Using UPET 0.3.1 with PET-MAD-S 1.6, I obtained substitution energy, change in volume per atom and distance to the site's neighbours for 12 point defects in crystals that contain aluminium. These are listed in the table.

```json
[
  {"crystal": "Al4C3", "crystal structure": "C2/m", "defect": "Zn-doped, +1.2% biaxial strain in the (11-20) plane, cell of 28 atoms", "substitution energy (eV)": 2.54, "change in volume (%)": 0.1, "mean distance to neighbours (Å)": 2.11},
  {"crystal": "Al2GaP3", "crystal structure": "C222", "defect": "Ge-doped, cell of 24 atoms", "substitution energy (eV)": 1.54, "change in volume (%)": -0.2, "mean distance to neighbours (Å)": 2.36},
  {"crystal": "GaAlAs2", "crystal structure": "Cm", "defect": "Si-doped, cell of 32 atoms", "substitution energy (eV)": 1.63, "change in volume (%)": -0.1, "mean distance to neighbours (Å)": 2.40},
  {"crystal": "Al3In2As3P2", "crystal structure": "R3m", "defect": "Si-doped, cell of 30 atoms", "substitution energy (eV)": 2.15, "change in volume (%)": 0.9, "mean distance to neighbours (Å)": 2.45},
  {"crystal": "Al3Ga2Sb2As3", "crystal structure": "R3m", "defect": "Ge-doped, cell of 30 atoms", "substitution energy (eV)": 1.58, "change in volume (%)": 0.5, "mean distance to neighbours (Å)": 2.51},
  {"crystal": "AlOs2W", "crystal structure": "Heusler", "defect": "Ge-doped, cell of 32 atoms", "substitution energy (eV)": 2.30, "change in volume (%)": 0.1, "mean distance to neighbours (Å)": 2.65},
  {"crystal": "Al3Ru4Mo", "crystal structure": "I4/mmm", "defect": "Ag-doped, cell of 32 atoms", "substitution energy (eV)": 1.55, "change in volume (%)": 1.0, "mean distance to neighbours (Å)": 2.69},
  {"crystal": "Al2GaInSb4", "crystal structure": "Amm2", "defect": "Cd-doped, cell of 32 atoms", "substitution energy (eV)": 0.28, "change in volume (%)": 0.9, "mean distance to neighbours (Å)": 2.80},
  {"crystal": "TiAl", "crystal structure": "P4/mmm", "defect": "Si-doped, cell of 32 atoms", "substitution energy (eV)": -0.33, "change in volume (%)": -0.8, "mean distance to neighbours (Å)": 2.81},
  {"crystal": "YAl2", "crystal structure": "cubic Laves", "defect": "Ge-doped, cell of 24 atoms", "substitution energy (eV)": -0.01, "change in volume (%)": -0.5, "mean distance to neighbours (Å)": 2.82},
  {"crystal": "AlAgSe2", "crystal structure": "I2_12_12_1", "defect": "Pb-doped, −1.5% biaxial strain in the (100) plane, cell of 32 atoms", "substitution energy (eV)": 0.73, "change in volume (%)": 2.4, "mean distance to neighbours (Å)": 2.90},
  {"crystal": "Al3In", "crystal structure": "I4/mmm", "defect": "Cd-doped, cell of 32 atoms", "substitution energy (eV)": 0.14, "change in volume (%)": 1.1, "mean distance to neighbours (Å)": 3.01}
]
```

The distance to the site's neighbours and the substitution energy tend to move in opposite directions: a larger distance to the site's neighbours usually comes with a lower substitution energy. An exception is Ge-doped AlOs2W: its distance to the site's neighbours (2.65 Å) is larger than that of Ge-doped Al2GaP3 (2.36 Å), yet its substitution energy (2.30 eV) is higher than that of Ge-doped Al2GaP3 (1.54 eV).

I also find the tendency broken by Pb-doped AlAgSe2 and Si-doped TiAl. The distance to the site's neighbours of Pb-doped AlAgSe2 is larger, 2.90 Å compared with 2.81 Å, but its substitution energy of 0.73 eV is higher than the -0.33 eV of Si-doped TiAl. I separated the 3 crystals that contain arsenic from the rest. Their mean distance to the site's neighbours is 2.45 Å, that of the rest 2.68 Å. I find the largest distance to the site's neighbours for Cd-doped Al3In (3.01 Å) and the smallest for Zn-doped Al4C3 (2.11 Å).

The defects are neutral, and their energies are for atoms exchanged with the pure elements.